### A table of crystals that contain oxygen with their densities

Let us work through a set of 13 crystals that contain oxygen. Their densities were calculated with Quantum ESPRESSO 7.5 at the vdW-DF3-opt2 level and are listed below. Unlike the other columns, the mean atomic mass was not calculated with the method above but worked out from the formula.

<table>
<tr><th>crystal</th><th>mean atomic mass (u)</th><th>density (g/cm³)</th></tr>
<tr><td>CdO (rock salt)</td><td>64</td><td>8.03</td></tr>
<tr><td>Ba3Zr2HfO9 (P-3m1)</td><td>61</td><td>6.87</td></tr>
<tr><td>AlBiO3 (R3c)</td><td>57</td><td>8.44</td></tr>
<tr><td>Sc3InO (Pm-3m)</td><td>53</td><td>5.15</td></tr>
<tr><td>AgNbO3 (P4mm)</td><td>50</td><td>6.56</td></tr>
<tr><td>SrCu2O2 (I4_1/amd)</td><td>49</td><td>5.65</td></tr>
<tr><td>Sr4CaO5 (I4/m)</td><td>47</td><td>4.76</td></tr>
<tr><td>Zn3CdO4 (Pm-3m)</td><td>47</td><td>7.09</td></tr>
<tr><td>ScAgO2 (P6_3/mmc)</td><td>46</td><td>5.57</td></tr>
<tr><td>KAs4BrO6 (P6/mmm)</td><td>43</td><td>3.94</td></tr>
<tr><td>LaAlO3 (R-3c)</td><td>43</td><td>6.47</td></tr>
<tr><td>NaNbO3 (P4mm)</td><td>33</td><td>4.35</td></tr>
<tr><td>PH13C16O2 (P-1)</td><td>8</td><td>1.51</td></tr>
</table>

Now compare mean atomic mass with density. On the whole, the crystals with a higher mean atomic mass are also the ones whose density is higher. Compare Sc3InO and Zn3CdO4. Sc3InO has the higher mean atomic mass, 53 u against 47 u. But its density, 5.15 g/cm³, is lower than the 7.09 g/cm³ of Zn3CdO4. Although its atoms are heavier, Sc3InO is the less dense of the two, because they take up more room: 17.12 Å³ per atom against 10.91 Å³ for Zn3CdO4.